We start from a table of 14 crystals of space group P2_1/m. The columns give the densities of states near the Fermi level, which were obtained from PBE calculations run in VASP. Keep in mind that the geometries come from an earlier relaxation with PBEsol. One column is different: the mean atomic mass is simply taken from the formula of each crystal.

```
crystal	mean atomic mass (u)	DOS within 0.2 eV of the Fermi level (states/eV per atom)
NiIrGe2	99.04	0.276
Ti2BC	29.64	0.415
TiPdSi2	52.61	0.332
NiPtSiGe	88.62	0.363
CuAu2Sn	144.05	0.283
Pt2SiGe	122.72	0.245
HfNiSiGe	84.47	0.465
ZrTiSiGe	59.95	0.366
Ni2SiGe	54.53	0.291
CuPd2Sn	98.77	0.347
Ru2SiGe	75.71	0.693
Pd2SiGe	78.39	0.289
PdPtGe2	111.69	0.260
TiMoSi2	50.00	0.550
```

The highest density of states near the Fermi level in the table belongs to Ru2SiGe (0.693 states/eV per atom). The lowest belongs to Pt2SiGe (0.245 states/eV per atom). Now compare mean atomic mass with density of states near the Fermi level. On the whole, the crystals with a higher mean atomic mass are the ones whose density of states near the Fermi level is lower.

Compare HfNiSiGe and TiPdSi2. HfNiSiGe has the higher mean atomic mass, 84.47 u against 52.61 u. But its density of states near the Fermi level, 0.465 states/eV per atom, is higher than the 0.332 states/eV per atom of TiPdSi2. Going down the group in the series Ni2SiGe 0.291 states/eV per atom, Pd2SiGe 0.289 states/eV per atom, Pt2SiGe 0.245 states/eV per atom, the density of states near the Fermi level drops steadily from one crystal to the next.